This table lists the band gap, effective hole mass and effective electron mass of 10 crystals that contain aluminium. The values were calculated with LDA in CP2K. Before these calculations, all structures were relaxed with PBE. Unlike the other values, the mean atomic mass is not a result of the calculations. It is taken from the formula.

| crystal | structure | band gap (eV) | hole mass (mₑ) | mean atomic mass (u) | electron mass (mₑ) |
|---|---|---|---|---|---|
| ScAlBi2O6 | R3 | 2.89 | 2.616 | 58.6 | 0.97 |
| YAlN2 | P3m1 | 1.72 | 2.010 | 36.0 | 0.30 |
| Sc2AlIn2BN6 | Cm | 1.30 | 1.268 | 36.8 | 0.24 |
| ScAl2BN4 | P3m1 | 2.26 | 0.978 | 20.7 | 0.77 |
| NaAlAsI | Fmmm | 0.91 | 0.919 | 62.9 | 0.14 |
| Al7GaN8 | P3m1 | 3.40 | 0.779 | 23.2 | 0.33 |
| YAl3B2N6 | P3m1 | 2.25 | 0.777 | 23.0 | 1.54 |
| Y2Sc2AlIn3N8 | P2 | 1.04 | 0.637 | 47.0 | 0.18 |
| Sc2AlN3 | C2/m | 0.32 | 0.401 | 26.5 | 0.28 |
| Al2Ga3InAs6 | C2 | 0.31 | 0.060 | 69.0 | 0.02 |

The largest effective electron mass in the table belongs to YAl3B2N6 (1.54 mₑ). The smallest effective electron mass belongs to Al2Ga3InAs6 (0.02 mₑ). Crystals with a larger effective electron mass tend to have a larger band gap as well. This is a general trend and not a strict rule.

One exception can be seen when YAl3B2N6 is compared with Al7GaN8. YAl3B2N6 has the larger effective electron mass, 1.54 mₑ against 0.33 mₑ. But its band gap is smaller, 2.25 eV against 3.40 eV. A mean effective electron mass of 0.85 mₑ is found for the 3 crystals that contain boron. The remaining crystals give a mean of 0.32 mₑ.